Each row of the table is one of 7 crystals of space group P3m1, with its density of states near the Fermi level, mean nearest-neighbour distance and density as obtained from PBEsol calculations in GPAW.

```
crystal    DOS within 0.2 eV of the Fermi level (states/eV per atom)  mean nearest-neighbour distance (Å)  density (g/cm³)
CoNiRuGe6                                                      0.437                               2.4350            7.806
CrCdTeS                                                        0.559                               2.6312            6.428
VBC2                                                           0.463                               1.7587            4.064
SrAl2GaAs                                                      0.270                               2.6652            4.101
TiAgIrRu                                                       1.313                               2.6759           12.532
Ta2NbSiC4                                                      0.367                               2.0012            8.492
SnPbSeS                                                        0.087                               2.8477            6.791
```

The highest density of states near the Fermi level in the table belongs to TiAgIrRu (1.313 states/eV per atom), and the lowest to SnPbSeS (0.087 states/eV per atom). There is no clear connection here between the density and the density of states near the Fermi level.